## A table of minimum direct gaps for crystals of four elements

For 10 crystals of four elements, the minimum direct gaps were calculated with revPBE+D3 using SIESTA, and the results are given below. All structures used here had first been relaxed with PBEsol. The column for mean atomic mass follows from the formula of each crystal and does not depend on the calculations.

| crystal | mean atomic mass (u) | minimum direct gap (eV) |
|---|---|---|
| BaAl2B2O7 (R32) | 27.1 | 5.0 |
| CaCdS2O8 (Amm2) | 28.7 | 4.2 |
| InGaZnO4 (R3m) | 44.8 | 1.5 |
| AlInCdO4 (R3m) | 45.5 | 1.2 |
| Al3Ga2P4N (Cm) | 35.8 | 1.2 |
| Cs2InAgCl6 (Fm-3m) | 70.1 | 1.1 |
| Rb2InAgCl6 (Fm-3m) | 60.6 | 1.1 |
| K2InAgCl6 (Fm-3m) | 51.4 | 1.1 |
| AlGaPN (Pmc2_1) | 35.4 | 0.4 |
| GaInAg2Se4 (I-4) | 89.5 | 0.4 |

The minimum direct gap and the mean atomic mass tend to move in opposite directions: a larger minimum direct gap usually goes with a lower mean atomic mass. The tendency does not hold for AlInCdO4 and AlGaPN. Although the minimum direct gap of AlInCdO4 is larger (1.2 eV against 0.4 eV), its mean atomic mass is higher (45.5 u against 35.4 u). Grouping the crystals shows that the 4 which contain oxygen reach a mean minimum direct gap of 3.0 eV, against 0.9 eV for the others.

Some of the crystals considered here exist only on paper, and the calculations do not show whether all of them can be made.